This table holds 6 crystals that contain oxygen. For each one it gives the formation energy, maximum zone-centre phonon frequency without LO shift and minimum optical phonon frequency, as calculated with PBE in CP2K 2026.2.

```
crystal,structure,formation energy (eV/atom),"max. phonon at Γ, no LO shift (cm⁻¹)",min. optical phonon at Γ (cm⁻¹)
TiPbSO2,P4/mmm,-1.72,390.93,-340.40
K3Ta2NbO9,P4/mmm,-2.65,810.75,-204.39
TiSeO,half-Heusler,-1.05,262.06,-166.67
PbSbPO6,P312,-1.37,708.26,76.55
LaLuCO,R3m,-1.53,530.37,78.04
AlGaN2O8,C2,-0.73,986.05,125.97
```

As a rule, the minimum optical phonon frequency is higher where the formation energy is higher. The rule does not always hold. LaLuCO and TiSeO are a counterexample. With −1.05 eV/atom against −1.53 eV/atom, TiSeO has the higher formation energy. But its minimum optical phonon frequency is lower: −166.67 cm⁻¹, against 78.04 cm⁻¹ for LaLuCO. AlGaN2O8 has the highest formation energy in the table, −0.73 eV/atom. K3Ta2NbO9 has the lowest, −2.65 eV/atom. Read negative entries as imaginary frequencies. Where one appears, the structure is not stable in this form.